Here are 8 crystals with the rock-salt structure that contain tellurium with their density and lattice parameter a. The values were calculated with MS2, using GPAW. The mean atomic mass column did not need any calculation, since it comes straight from the chemical formula.

<table>
<tr><th>crystal</th><th>density (g/cm³)</th><th>a (Å)</th><th>mean atomic mass (u)</th></tr>
<tr><td>CaTe</td><td>4.3</td><td>6.37</td><td>83.8</td></tr>
<tr><td>SrTe</td><td>4.8</td><td>6.69</td><td>107.6</td></tr>
<tr><td>GeTe</td><td>6.6</td><td>5.88</td><td>100.1</td></tr>
<tr><td>SnTe</td><td>6.6</td><td>6.27</td><td>123.2</td></tr>
<tr><td>ZnTe</td><td>7.2</td><td>5.63</td><td>96.5</td></tr>
<tr><td>PbTe</td><td>8.3</td><td>6.43</td><td>167.4</td></tr>
<tr><td>PdTe</td><td>9.4</td><td>5.50</td><td>117.0</td></tr>
<tr><td>HgTe</td><td>10.1</td><td>5.99</td><td>164.1</td></tr>
</table>

On the whole, the mean atomic mass goes up with the density: where the density is higher, the mean atomic mass is mostly higher too. An example that does not fit is ZnTe, whose density of 7.2 g/cm³ is higher than the 4.8 g/cm³ of SrTe, while its mean atomic mass, at 96.5 u, is lower than the 107.6 u of SrTe. You might expect the crystal with heavier atoms to be denser, but SrTe is the less dense one. Its atoms occupy 37.5 Å³ each, compared with 22.3 Å³ in ZnTe. As density is mean atomic mass divided by volume per atom, the larger volume is what tips the balance. The density ranges from 4.3 g/cm³ for CaTe up to 10.1 g/cm³ for HgTe.